**Change in volume per atom and distance to the site's neighbours of point defects in crystals that contain arsenic**

This table covers 11 point defects in crystals that contain arsenic. Its columns give the change in volume per atom and distance to the site's neighbours. The numbers come from GFN1-xTB calculations run in tblite.

| crystal | crystal structure | defect | change in volume (%) | mean distance to neighbours (Å) |
|---|---|---|---|---|
| In2AsP | P-4m2 | Se-doped, cell of 24 atoms | 1.96 | 2.695 |
| Ga3As2P | P3m1 | 5.56% Bi, +0.5% biaxial strain in the (0001) plane | 1.07 | 2.634 |
| Al3As2P | P3m1 | Ge-doped, cell of 24 atoms | 1.39 | 2.588 |
| AlGa2As3 | P6_3mc | Zn-doped, cell of 36 atoms | 0.07 | 2.550 |
| GaAs | wurtzite | 12.5% C | -7.30 | 2.151 |
| Al3Ga2As5 | R3m | Sn-doped, cell of 30 atoms | 1.92 | 2.683 |
| InAs | zinc blende | Si-doped, cell of 32 atoms | -1.31 | 2.314 |
| GaAlAs2 | Pmn2_1 | S-doped, cell of 32 atoms | 0.63 | 2.450 |
| Ga5InBAs7 | R3m | 20% Be | -5.45 | 2.304 |
| Al3AsP2 | C222 | 12.5% Se | 3.37 | 2.513 |
| Ga8As7P | Pm | 6.25% Sn | 1.03 | 2.666 |

Let us start with the distance to the site's neighbours. Se-doped In2AsP has the largest distance to the site's neighbours in the table, at 2.695 Å. GaAs with 12.5% C has the smallest, at 2.151 Å. Now compare the change in volume per atom with the distance to the site's neighbours. Crystals with a larger change in volume per atom mostly have a larger distance to the site's neighbours as well. This is a tendency, not a strict rule. Not every crystal follows this trend. Compare Al3AsP2 with 12.5% Se with Ga8As7P with 6.25% Sn. Al3AsP2 with 12.5% Se has the larger change in volume per atom of the two, 3.37 % against 1.03 %. Yet its distance to the site's neighbours is smaller, 2.513 Å against 2.666 Å. The table contains 5 crystals that contain phosphorus. For these, the mean distance to the site's neighbours comes to 2.619 Å. For all others it comes to 2.409 Å.